# Calculated distance to the site's neighbours, substitution energy and change in volume per atom of indium-doped crystals

This table contains 8 indium-doped crystals together with their distance to the site's neighbours, substitution energy and change in volume per atom. None of the values were taken from elsewhere, since I calculated all of them with r2SCAN in the unnamed plane-wave code.

```
crystal      crystal structure                      defect  mean distance to neighbours (Å)  substitution energy (eV)  change in volume (%)
Hg3TeS2                   P3m1  In-doped, cell of 24 atoms                             2.62                    -0.733                 0.937
Y2ZnPt                  P4/mmm  In-doped, cell of 32 atoms                             3.32                    -0.340                 1.260
La3Co4Sn13               Pm-3n  In-doped, cell of 40 atoms                             3.29                    -0.148                -0.034
NaLiSn4As4                P2/m  In-doped, cell of 30 atoms                             2.67                     0.011                 0.861
Al4Ga2P3N3                P3m1  In-doped, cell of 48 atoms                             2.42                     1.265                 1.056
Co2Ni2Si7Ge               Fmm2  In-doped, cell of 24 atoms                             2.48                     1.550                 3.443
Sr2SnO4                   Cmce  In-doped, cell of 28 atoms                             2.12                     2.596                 1.089
CaRuO3                  P6_322  In-doped, cell of 30 atoms                             2.24                     3.594                -1.762
```

There is a rough trend in the table. The crystals with a higher substitution energy usually have a smaller distance to the site's neighbours. For In-doped La3Co4Sn13 and In-doped Hg3TeS2, the relation is reversed. The substitution energy of In-doped La3Co4Sn13 is higher (-0.148 eV against -0.733 eV), but its distance to the site's neighbours is larger (3.29 Å against 2.62 Å). I found the largest distance to the site's neighbours for In-doped Y2ZnPt, at 3.32 Å, while the smallest belongs to In-doped Sr2SnO4, at 2.12 Å. All defects I considered are neutral. Their energies refer to atoms exchanged with the pure elements.